Maximum gap near the Fermi level and change in volume per atom of point defects in crystals that contain oxygen

The table lists the maximum gap near the Fermi level and change in volume per atom of 8 point defects in crystals that contain oxygen. All values were calculated with PBEsol in VASP 6.6.1.

```
crystal    crystal structure                      defect  max. gap near the Fermi level (eV)  change in volume (%)
Mg2ZnO3               I4/mmm   N-doped, cell of 30 atoms                                2.24                -0.011
ScGa2InO6                 R3                     8.33% N                                1.63                 1.023
MgZnO2                  C2/m  Cl-doped, cell of 32 atoms                                1.92                 6.166
YBi2ClO4              P4/mmm                      25% Cd                                1.46                -0.558
ScTaO4                  P2_1                     12.5% N                                2.01                 1.728
MgSiO3                  C2/c  Zn-doped, cell of 40 atoms                                4.37                 0.367
YScO3                    R3c                    8.33% Cl                                4.07                 6.794
ZrHf3O8                P-42m  Sc-doped, cell of 24 atoms                                4.28                 0.129
```

Compare the maximum gap near the Fermi level with the change in volume per atom. No clear pattern appears. The maximum gap near the Fermi level ranges from 1.46 eV for YBi2ClO4 with 25% Cd to 4.37 eV for Zn-doped MgSiO3.